**The maximum atomic spin moments of crystals of three elements, as calculated**

Below, the maximum atomic spin moments are listed for 6 crystals of three elements. These values were obtained from calculations with PBE+rVV10L+U in VASP 6.6.1. Before these calculations, the structures were relaxed with PBE. The mean atomic mass in the table was not calculated but follows from the formula of each crystal.

\begin{tabular}{lrrr}
\hline
crystal & structure & mean atomic mass (u) & max. spin moment of an atom (μB) \\
\hline
MnCdTe2 & Pmmm & 105.6 & 4.5 \\
CrAgTe2 & R3m & 103.8 & 3.5 \\
CrAgSe2 & R3m & 79.5 & 3.2 \\
Co3Sn2S2 & R-3m & 68.3 & 1.2 \\
TiTa3O8 & P4/mmm & 59.9 & 1.3 \\
CrAgS2 & R3m & 56.0 & 3.1 \\
\hline
\end{tabular}

- The maximum atomic spin moment is largest for MnCdTe2 (4.5 μB) and smallest for Co3Sn2S2 (1.2 μB).
- The mean atomic mass and the maximum atomic spin moment broadly rise together: the crystals with a higher mean atomic mass mostly have a larger maximum atomic spin moment.
- Against this tendency, Co3Sn2S2 has a higher mean atomic mass than CrAgS2 (68.3 u against 56.0 u) and still a smaller maximum atomic spin moment (1.2 μB against 3.1 μB).
- When one element is exchanged for heavier members of the same group, as in CrAgS2 3.1 μB, CrAgSe2 3.2 μB, CrAgTe2 3.5 μB, the maximum atomic spin moment rises at each step.